**Density of states near the Fermi level, work function and maximum atomic spin moment for a set of films that contain cobalt**

This table gives the density of states near the Fermi level, work function and maximum atomic spin moment of 6 films that contain cobalt. The figures were calculated, using optB88-vdW within SIESTA. The crystal structures had been relaxed beforehand with a different method, LDA.

| crystal | crystal structure | film | DOS within 0.2 eV of the Fermi level (states/eV per atom) | work function (eV) | max. spin moment of an atom (μB) |
|---|---|---|---|---|---|
| Co2Pt3Ir(11-20) | – | 8 Å, Ir at the surface | 1.39 | 5.01 | 1.80 |
| CoPt(11-20) | – | 8 Å, Co at the surface | 1.26 | 4.77 | 2.01 |
| CoRh(100) | Pmmn | 6.5 Å | 1.63 | 4.43 | 1.81 |
| CoAg(11-20) | WC type | 7.9 Å | 0.98 | 4.21 | 1.70 |
| FeCo2Pt3(11-20) | – | 8 Å, Fe at the surface | 1.13 | 4.68 | 3.19 |
| Co2NiPt3(11-20) | – | 8 Å, Ni at the surface | 1.39 | 4.79 | 1.84 |

The work function and the maximum atomic spin moment show no obvious connection across these crystals. The maximum atomic spin moment ranges from 1.70 μB for CoAg(11-20) up to 3.19 μB for FeCo2Pt3(11-20).